This table gives the minimum optical phonon frequency and lattice parameter a of 11 crystals of space group P3m1. The figures were calculated, using optB88-vdW within CP2K.

| crystal | min. optical phonon at Γ (cm⁻¹) | a (Å) |
|---|---|---|
| W2Te3Se | 18.8 | 3.54 |
| W2TeSe3 | 22.4 | 3.41 |
| HgCdSe2 | 25.8 | 4.42 |
| In2SbAs | 30.5 | 4.54 |
| CdHgAsCl | 31.8 | 4.56 |
| SiGe | 56.0 | 3.96 |
| Al2InBP4 | 59.3 | 3.80 |
| Li2BrCl | 60.4 | 4.03 |
| HfTeS | 76.9 | 3.81 |
| Si5Ge | 87.4 | 3.90 |
| GeTeSe | 100.6 | 4.11 |

Across the table, the lattice parameter a does not follow the minimum optical phonon frequency in any clear way. The mean minimum optical phonon frequency is 81.3 cm⁻¹ among the 3 crystals that contain germanium and 40.7 cm⁻¹ among those that do not. The minimum optical phonon frequency ranges from 18.8 cm⁻¹ for W2Te3Se up to 100.6 cm⁻¹ for GeTeSe.